**Calculated band gap, electron affinity, mean nearest-neighbour distance and surface energy of films that contain oxygen**

For 11 films that contain oxygen, the band gap, electron affinity, mean nearest-neighbour distance and surface energy were calculated with PBEsol. The calculations were performed with VASP, and the results are collected in the table.

<table>
<tr><th>crystal</th><th>crystal structure</th><th>film</th><th>band gap (eV)</th><th>electron affinity (eV)</th><th>mean nearest-neighbour distance (Å)</th><th>surface energy (J/m²)</th></tr>
<tr><td>NaLaO2(001)</td><td>I4_1/amd</td><td>8.5 Å</td><td>2.11</td><td>1.216</td><td>2.37</td><td>0.539</td></tr>
<tr><td>CsSbO2(001)</td><td>C2/c</td><td>4.7 Å</td><td>2.47</td><td>1.936</td><td>2.17</td><td>0.257</td></tr>
<tr><td>LaLuO3(11-20)</td><td>P3m1</td><td>3.7 Å</td><td>2.92</td><td>1.619</td><td>2.14</td><td>1.011</td></tr>
<tr><td>La2ZnNiO6(11-20)</td><td>R-3</td><td>8.2 Å</td><td>0.42</td><td>5.637</td><td>1.97</td><td>1.182</td></tr>
<tr><td>MgZn2O3(100)</td><td>C2</td><td>14.5 Å</td><td>1.57</td><td>4.008</td><td>1.94</td><td>1.222</td></tr>
<tr><td>TaNO(001)</td><td>C2/m</td><td>6.4 Å</td><td>1.88</td><td>4.183</td><td>1.93</td><td>1.271</td></tr>
<tr><td>ZrTiO4(100)</td><td>I-4m2</td><td>3.9 Å</td><td>3.60</td><td>3.608</td><td>1.90</td><td>0.663</td></tr>
<tr><td>LaCuO2(11-20)</td><td>R-3m</td><td>3.8 Å</td><td>2.38</td><td>1.747</td><td>1.89</td><td>0.677</td></tr>
<tr><td>InCu3O2(100)</td><td>P2</td><td>4.5 Å</td><td>0.16</td><td>4.807</td><td>1.88</td><td>0.633</td></tr>
<tr><td>AlGaHgO4(11-20)</td><td>R3m</td><td>4.7 Å</td><td>1.83</td><td>4.992</td><td>1.83</td><td>0.425</td></tr>
<tr><td>AlGaCu2O4(001)</td><td>Pnnm</td><td>5.8 Å</td><td>1.15</td><td>3.749</td><td>1.83</td><td>1.164</td></tr>
</table>

The largest electron affinity in the table is found for La2ZnNiO6(11-20), at 5.637 eV, and the smallest for NaLaO2(001), at 1.216 eV. In general, a larger band gap is accompanied by a smaller electron affinity. This trend is not followed by ZrTiO4(100) and NaLaO2(001). For ZrTiO4(100), the band gap is 3.60 eV and the electron affinity is 3.608 eV, while for NaLaO2(001) they are 2.11 eV and 1.216 eV. Thus the band gap of ZrTiO4(100) is larger, but its electron affinity is larger. A mean electron affinity of 2.555 eV is obtained for the 4 crystals that contain lanthanum, compared with 3.898 eV for the rest.